**Results for crystals of space group Cmcm that contain boron: density, formation energy and volume per atom**

This table gives calculated values of the density, formation energy and volume per atom for 7 crystals of space group Cmcm that contain boron. The calculations used PBEsol and were carried out in the unnamed code.

| crystal | density (g/cm³) | formation energy (eV/atom) | volume per atom (Å³) |
|---|---|---|---|
| CoMo3B3 | 8.9 | -0.57 | 10.06 |
| NaBF4 | 2.5 | -2.98 | 12.16 |
| NiMo3B3 | 8.9 | -0.56 | 10.11 |
| VB | 5.8 | -0.91 | 8.85 |
| CrB | 6.4 | -0.58 | 8.13 |
| NbB | 7.7 | -0.85 | 11.22 |
| NiB | 7.4 | -0.30 | 7.84 |

Crystals with a higher formation energy generally have a higher density as well, although the relation is not strict. A counterexample is provided by NiB and CoMo3B3. With a formation energy of -0.30 eV/atom, NiB exceeds the -0.57 eV/atom of CoMo3B3 in this respect, yet its density is lower: 7.4 g/cm³, as opposed to 8.9 g/cm³ for CoMo3B3.